Calculated shear modulus, mean nearest-neighbour distance, formation energy and minimum optical phonon frequency of crystals of space group Amm2

The following table contains the shear modulus, mean nearest-neighbour distance, formation energy and minimum optical phonon frequency of 15 crystals of space group Amm2. These values were obtained by calculation with MACE-MPA-0, run in MACE 0.3.16.

| crystal | shear modulus (GPa) | mean nearest-neighbour distance (Å) | formation energy (eV/atom) | min. optical phonon at Γ (cm⁻¹) |
|---|---|---|---|---|
| Al4P3N | 44.26 | 2.1570 | -0.670 | 110.99 |
| Al3NiCuRh | 57.38 | 2.4709 | -0.513 | 106.48 |
| TiWMoSi3 | 110.51 | 2.6255 | -0.337 | 97.49 |
| TiAl4W | 59.70 | 2.6736 | -0.221 | 130.21 |
| CaZrSi2 | 57.56 | 2.6418 | -0.570 | 148.00 |
| Ta2NbCN2 | 92.66 | 2.1057 | -0.744 | 111.24 |
| Fe3Ni2Re3 | 90.33 | 2.5559 | 0.043 | 88.09 |
| Li4Co3MoP4 | 36.31 | 2.3721 | -0.637 | 90.22 |
| Zn3AlInPt3 | 27.14 | 2.6132 | -0.450 | 42.35 |
| PdWMoSi3 | 75.59 | 2.5608 | -0.189 | 70.36 |
| Ga3InBiAs3 | 20.83 | 2.5490 | -0.201 | 40.17 |
| Na12In2CuAgO8 | 14.03 | 2.1826 | -1.186 | 35.32 |
| ZrTiPb2O6 | 25.22 | 2.0272 | -2.516 | 36.83 |
| KScNb2O6 | 54.79 | 2.0962 | -2.644 | 42.50 |
| VWSi3Ge | 143.60 | 2.5888 | -0.295 | 144.09 |

The shear modulus and the minimum optical phonon frequency generally rose together: a higher shear modulus mostly went with a higher minimum optical phonon frequency. Compared with CaZrSi2, TiWMoSi3 had a higher shear modulus, 110.51 GPa against 57.56 GPa, and yet a lower minimum optical phonon frequency, 97.49 cm⁻¹ against 148.00 cm⁻¹, contrary to the tendency. The shear modulus ranged from 14.03 GPa for Na12In2CuAgO8 to 143.60 GPa for VWSi3Ge. Averaged over the 4 crystals that contain tungsten, the shear modulus was 97.35 GPa, and over the remaining ones 47.32 GPa.